# Zinc-doped crystals that contain arsenic compared by change in volume per atom and distance to the site's neighbours

Below are 15 zinc-doped crystals that contain arsenic. For each, the table gives change in volume per atom and distance to the site's neighbours, calculated with PBE in the unnamed plane-wave code.

```
crystal      crystal structure                                                                defect  change in volume (%)  mean distance to neighbours (Å)
Ga2InAs2P                 P3m1                                            Zn-doped, cell of 24 atoms                  -2.9                           2.4296
Al2AsP                   P-4m2                                            Zn-doped, cell of 32 atoms                  -0.1                           2.4077
Tl3AsSe3                   R3m                                            Zn-doped, cell of 28 atoms                   0.5                           2.4268
GaAs                 NiAs type                                            Zn-doped, cell of 36 atoms                  -0.4                           2.6904
AlIn3As4                 P-43m                                            Zn-doped, cell of 32 atoms                  -0.1                           2.5048
Ga2In2Sb3As                R3m                                            Zn-doped, cell of 32 atoms                  -2.0                           2.6422
AlIn5As6                    Cm                                            Zn-doped, cell of 24 atoms                  -2.4                           2.4937
Ga6AsP5                     Cm                                            Zn-doped, cell of 36 atoms                  -0.2                           2.4095
Ga2SbAs                  P-4m2                                            Zn-doped, cell of 32 atoms                  -0.4                           2.5607
AlGa2As3                  Imm2                                            Zn-doped, cell of 30 atoms                  -0.2                           2.4683
GaB2Sb2As                 P3m1                                            Zn-doped, cell of 24 atoms                   3.3                           2.4831
AlGa2In2As5                R3m                                            Zn-doped, cell of 40 atoms                  -0.4                           2.5047
GaInAsP                     Cm                                            Zn-doped, cell of 36 atoms                  -1.6                           2.4113
AlGa2As2N                   Pm                                            Zn-doped, cell of 24 atoms                  -0.7                           2.3773
InAs                      Imm2  Zn-doped, +2.25% biaxial strain in the (110) plane, cell of 32 atoms                  -1.1                           2.5421
```

Compare change in volume per atom with distance to the site's neighbours. No clear pattern emerges in this table. Zn-doped GaAs has the largest distance to the site's neighbours in the table, at 2.6904 Å. Zn-doped AlGa2As2N has the smallest distance to the site's neighbours, at 2.3773 Å. A mean distance to the site's neighbours of 2.4145 Å holds for the 4 crystals that contain phosphorus. The remaining crystals average 2.5176 Å.